## Calculated electron affinity, ionisation energy and minimum direct gap of sheets that contain sulfur

Using VASP at the vdW-DF-cx level, the electron affinity, ionisation energy and minimum direct gap were obtained for 7 sheets that contain sulfur. They are listed below. The crystal structures had previously been relaxed with PBE+D3(BJ).

```
crystal,form,electron affinity (eV),ionisation energy (eV),minimum direct gap (eV)
GaS,"turned 180°, S over Ga",3.99,6.069,2.1
Cu2WS4,single layer,4.15,5.760,1.9
MoS2,4 layers,4.47,5.365,1.7
Mo2Se3S,2 layers,4.36,5.511,1.3
ZrHf2S6,2 layers,5.38,6.415,1.1
In2SeS,4 layers,4.86,5.664,0.8
In2S3,3 layers,6.12,6.735,0.8
```

On the whole, the electron affinity is smaller where the minimum direct gap is larger. MoS2 and Mo2Se3S go against this: MoS2 has the larger minimum direct gap (1.7 eV against 1.3 eV), yet its electron affinity is larger (4.47 eV against 4.36 eV). In2S3 has the largest electron affinity in the table (6.12 eV) and GaS the smallest (3.99 eV).